The table lists the Fermi velocity, density of states near the Fermi level and net spin moment per atom of 10 crystals of space group P3m1. All values were calculated with SCAN in VASP. Before these calculations, the structures were relaxed with PBEsol.

| crystal | mean Fermi velocity (×10⁵ m/s) | DOS within 0.2 eV of the Fermi level (states/eV per atom) | net moment per atom (μB) |
|---|---|---|---|
| MgCoAsCl | 5.99 | 0.26 | 0.4 |
| CrWN2 | 3.28 | 0.31 | 0.5 |
| CrFeAsP | 4.17 | 0.44 | 0.6 |
| ZnCoTeO | 4.33 | 0.39 | 0.6 |
| CoCuRu | 3.84 | 0.79 | 0.7 |
| MnSnPN | 3.72 | 0.34 | 0.7 |
| CoCuPt | 4.16 | 0.77 | 0.7 |
| CoNiCu | 3.65 | 0.83 | 0.8 |
| FeNiPt | 4.43 | 0.77 | 1.3 |
| FeCoNi | 3.01 | 1.00 | 1.8 |

The net spin moment per atom of FeCoNi is 1.8 μB, the largest in the table. The net spin moment per atom of MgCoAsCl is 0.4 μB, the smallest. The table shows a link between the two properties. A higher density of states near the Fermi level mostly comes with a larger net spin moment per atom.

CrFeAsP does not fit the pattern when set beside MnSnPN. Its density of states near the Fermi level is higher (0.44 states/eV per atom against 0.34 states/eV per atom). Its net spin moment per atom is smaller (0.6 μB against 0.7 μB). The 3 crystals that contain nickel have a mean net spin moment per atom of 1.3 μB. For the others, the mean is 0.6 μB.

Not every crystal here has been made. Calculations of this kind cannot tell whether it can be. Some are known only on paper.